Computed volume per atom, density and Grüneisen parameter, crystals that contain nitrogen

The table lists the volume per atom, density and Grüneisen parameter of 8 crystals that contain nitrogen, calculated with PET-OMAD-S in UPET.

| crystal | volume per atom (Å³) | density (g/cm³) | Grüneisen parameter at 300 K |
|---|---|---|---|
| Al4As3N (P-43m) | 19.0 | 3.79 | 0.5 |
| AlBAsN (R3m) | 12.4 | 4.26 | 0.7 |
| In3P2N (I-4m2) | 21.7 | 5.36 | 0.7 |
| GaInN2 (P-4m2) | 13.3 | 6.61 | 0.9 |
| Al2GaAsN2 (I-4m2) | 14.1 | 4.44 | 0.9 |
| ScB3N4 (P-43m) | 7.7 | 3.57 | 1.4 |
| CuPN2 (I-42d) | 9.4 | 5.38 | 1.6 |
| ZrTiN2 (P4/mmm) | 10.7 | 6.51 | 2.1 |

Grüneisen parameter and volume per atom mostly change in opposite directions, with larger Grüneisen parameters going along with smaller volumes per atom. Al2GaAsN2 and AlBAsN go against this. Al2GaAsN2 has the larger Grüneisen parameter (0.9 against 0.7), yet its volume per atom, 14.1 Å³, is larger than that of AlBAsN, 12.4 Å³.